For 13 crystals that contain oxygen, the volume per atom and density were calculated with PET-MAD-S 1.6 in UPET 0.3.1, and the results are collected below. Only the mean atomic mass is not a calculated result. It is obtained from the formula.

```
crystal               volume per atom (Å³)  density (g/cm³)  mean atomic mass (u)
Mg2SiGeO6 (Cm)                         9.6              4.2                    25
CsLiWO4 (I-4)                         20.5              4.5                    55
Y2O3 (Pbcn)                           14.1              5.3                    45
BaSrTi2O6 (Cm)                        12.5              5.5                    42
La4TeS3O4 (Cm)                        20.4              5.7                    70
AlAgTe2O8 (P2/c)                      11.7              6.1                    43
ZrHf2Si4SnO16 (Immm)                  10.1              6.4                    39
HfTiGe2O8 (I-4)                        9.9              7.0                    42
V2Tl4O7 (P-3m1)                       18.4              7.2                    79
BiPO4 (Cmmm)                          11.6              7.2                    51
Cd3TeO6 (P2_1/c)                      12.5              7.4                    56
CuPdO2 (R-3m)                         11.0              7.6                    50
HfPb3O8 (Immm)                        13.7              9.4                    77
```

The volume per atom ranges from 9.6 Å³ for Mg2SiGeO6 up to 20.5 Å³ for CsLiWO4. Crystals with a larger volume per atom tend to have a higher mean atomic mass as well. One exception is BaSrTi2O6, which has a larger volume per atom than CuPdO2 (12.5 Å³ against 11.0 Å³) but a lower mean atomic mass (42 u against 50 u). CsLiWO4 and HfPb3O8 likewise break the trend: CsLiWO4 has the larger volume per atom (20.5 Å³ against 13.7 Å³), yet its mean atomic mass of 55 u is lower than the 77 u found for HfPb3O8.